## Crystals of space group Fm-3m and their calculated density, density of states near the Fermi level and volume per atom

The table lists the density, density of states near the Fermi level and volume per atom of 11 crystals of space group Fm-3m, calculated with PBEsol in the unnamed code.

| crystal | density (g/cm³) | DOS within 0.2 eV of the Fermi level (states/eV per atom) | volume per atom (Å³) |
|---|---|---|---|
| Pt7Sb | 19.717 | 1.089 | 15.66 |
| LiAg7 | 9.646 | 0.294 | 16.40 |
| Zr2Ga6C | 7.062 | 0.584 | 16.01 |
| AuPt7 | 21.262 | 1.506 | 15.25 |
| YMg3 | 2.812 | 0.469 | 23.89 |
| AlRu7 | 11.348 | 1.138 | 13.43 |
| Nb3W | 11.340 | 1.061 | 16.93 |
| TiCu3 | 7.967 | 0.728 | 12.43 |
| Mg2Sc6O | 3.043 | 1.074 | 20.27 |
| YAl3 | 3.609 | 0.586 | 19.54 |
| Y6Al2N | 4.672 | 0.685 | 23.75 |

The table shows density and volume per atom moving in opposite directions: where the density is higher, the volume per atom is mostly smaller. The tendency does not hold for Pt7Sb and TiCu3. Although Pt7Sb has a higher density (19.717 g/cm³, against 7.967 g/cm³ for TiCu3), its volume per atom of 15.66 Å³ is larger than the 12.43 Å³ of TiCu3. Density is the mean atomic mass divided by the volume per atom. For Pt7Sb, the larger volume per atom is outweighed by a heavier mean atomic mass, 185.9 u compared with 59.6 u for TiCu3, and Pt7Sb is therefore the denser crystal. A mean volume per atom of 22.39 Å³ is found for the 3 entries that contain yttrium, as against 15.80 Å³ for the others.